# Calculated band gap, ionisation energy and electron affinity of films with (11-20) faces

Below are 7 films with (11-20) faces with their band gap, ionisation energy and electron affinity, as calculated in VASP 6.6.1 with r2SCAN. Before these calculations, all structures were relaxed with PBEsol.

```
crystal,crystal structure,film,band gap (eV),ionisation energy (eV),electron affinity (eV)
Bi4Te3(11-20),R-3m,9.0 Å,0.17,4.2,4.032
LiNbO2(11-20),P6_3/mmc,7.2 Å,0.52,3.0,2.501
GaInBiAs(11-20),R3m,4.4 Å,1.28,4.9,3.589
Al2AsP(11-20),R3m,3.9 Å,2.41,6.1,3.683
LiAlS2(11-20),R3m,11.3 Å,2.67,6.2,3.564
LaH2F(11-20),P6/mmm,4.1 Å,3.68,5.1,1.385
BN(11-20),wurtzite,5.1 Å,4.56,6.8,2.276
```

- On the whole, the ionisation energy and the band gap go up together: a higher ionisation energy tends to come with a larger band gap.
- Bi4Te3(11-20) and LiNbO2(11-20) go the other way. Although the ionisation energy of Bi4Te3(11-20) (4.2 eV) is higher than that of LiNbO2(11-20) (3.0 eV), the band gap of Bi4Te3(11-20) (0.17 eV) is smaller than that of LiNbO2(11-20) (0.52 eV).
- In terms of band gap, Bi4Te3(11-20) sits at the low end with 0.17 eV and BN(11-20) at the high end with 4.56 eV.